# Calculated volume per atom and density of crystals of space group R3m

For 12 crystals of space group R3m, volume per atom and density were computed at the PBE+D3(BJ) level using VASP 6.6.1 and are summarized in the table. The mean atomic masses listed are formula-based values, not calculation results.

\begin{tabular}{lrrr}
\hline
crystal & volume per atom (Å³) & mean atomic mass (u) & density (g/cm³) \\
\hline
YSb3Te6 & 31.8 & 122 & 6.37 \\
Sb3AsTe3Se3 & 27.6 & 106 & 6.37 \\
Al2BiAs & 27.0 & 84 & 5.19 \\
Sb2TeSeS & 26.9 & 96 & 5.95 \\
Ga2SbAs & 25.8 & 84 & 5.40 \\
AlInP2 & 22.7 & 51 & 3.72 \\
NbTeS & 21.7 & 84 & 6.45 \\
W3MoS8 & 17.3 & 75 & 7.22 \\
ZnCdBrN & 16.7 & 68 & 6.75 \\
MgZnBrN & 14.8 & 46 & 5.13 \\
NiSO & 13.1 & 36 & 4.52 \\
Si5C3 & 11.3 & 22 & 3.24 \\
\hline
\end{tabular}

Among the listed crystals, volume per atom is largest for YSb3Te6 (31.8 Å³) and smallest for Si5C3 (11.3 Å³). The data show a general trend of mean atomic mass rising with volume per atom.

AlInP2 deviates from this trend: its volume per atom (22.7 Å³) exceeds that of W3MoS8 (17.3 Å³), yet its mean atomic mass (51 u) is lower than that of W3MoS8 (75 u). The 4 crystals that contain antimony have a mean volume per atom of 28.0 Å³, against 18.1 Å³ for the remainder.